For 6 crystals of space group Fm-3m, I calculated density of states near the Fermi level, lattice parameter a and density with PBEsol in the unnamed code, and the table collects them. The column for mean atomic mass doesn't depend on the calculations at all, only on the formula.

```
crystal,DOS within 0.2 eV of the Fermi level (states/eV per atom),mean atomic mass (u),a (Å),density (g/cm³)
Ba2CeRuO6,0.4,61,8.3657,6.941
Ba2ScRuO6,0.3,52,8.0810,6.503
Ta3Nb,1.4,159,6.5583,14.970
Ta3Mo,1.0,160,6.4714,15.656
Ta3Ru,0.6,161,6.3922,16.375
VW3,0.4,151,6.2122,16.692
```

Ta3Nb has the highest density of states near the Fermi level here (1.4 states/eV per atom), and Ba2ScRuO6 the lowest (0.3 states/eV per atom). In general, a higher mean atomic mass comes with a higher density of states near the Fermi level in this table. Not every crystal follows the trend. For Ta3Ru the mean atomic mass is 161 u, higher than the 159 u of Ta3Nb, and still its density of states near the Fermi level (0.6 states/eV per atom) is lower than that of Ta3Nb (1.4 states/eV per atom). Similar mean atomic mass doesn't guarantee similar density of states near the Fermi level. For Ta3Nb and Ta3Ru, the mean atomic mass is 159 u and 161 u, while the density of states near the Fermi level is 1.4 states/eV per atom and 0.6 states/eV per atom.